# Table of maximum atomic spin moment and maximum gap near the Fermi level for point defects in crystals that contain nitrogen

For 18 point defects in crystals that contain nitrogen, the maximum atomic spin moment and maximum gap near the Fermi level were calculated with HSE06@PBE, using GPAW. The results are given in the table below. The crystal structures had been relaxed with r2SCAN before these calculations.

| crystal | crystal structure | defect | max. spin moment of an atom (μB) | max. gap near the Fermi level (eV) |
|---|---|---|---|---|
| BaC2S2N2 | C2/c | C vacancy, cell of 27 atoms | 0.39 | 2.60 |
| BeSiN2 | I-42d | N interstitial, cell of 33 atoms | 0.26 | 2.54 |
| Si3N4 | I-43d | C-doped, cell of 28 atoms | 0.22 | 2.41 |
| AlN | wurtzite | N interstitial, cell of 49 atoms | 0.21 | 2.20 |
| Ga3AsN2 | Cmc2_1 | F interstitial, cell of 37 atoms | 0.21 | 0.85 |
| Si3Ge3N8 | C2 | N vacancy (site 3 of 4), cell of 27 atoms | 0.19 | 1.66 |
| NaNO3 | R-3c | 8.33% F | 0.19 | 2.79 |
| B6PN5 | R3 | B-on-P antisite, cell of 48 atoms | 0.19 | 3.12 |
| Al2GaInN4 | P-42m | N interstitial, cell of 33 atoms | 0.19 | 2.12 |
| Li4HN | I4_1/a | Si-doped, cell of 60 atoms | 0.18 | 1.03 |
| Zn4Si3GeN8 | P1 | C-doped, cell of 32 atoms | 0.18 | 2.40 |
| NaNO2 | Imm2 | 25% C | 0.18 | 2.59 |
| Al4PN3 | Pm | Si-doped, cell of 32 atoms | 0.18 | 0.84 |
| Al5GaN6 | R3 | 4.17% C | 0.18 | 3.23 |
| Si5GeN8 | Cc | N vacancy (site 4 of 8), cell of 27 atoms | 0.17 | 2.25 |
| Al5BN6 | R3 | Ge-doped, cell of 48 atoms | 0.17 | 3.27 |
| GaBN2 | P3m1 | Pb-doped, cell of 48 atoms | 0.16 | 1.15 |
| AlBN2 | P3m1 | Ge-doped, cell of 36 atoms | 0.13 | 2.38 |

In this set of crystals, the maximum atomic spin moment does not follow the maximum gap near the Fermi level in any recognizable way. Of all crystals listed, Ge-doped Al5BN6 has the largest maximum gap near the Fermi level (3.27 eV), while Si-doped Al4PN3 has the smallest (0.84 eV).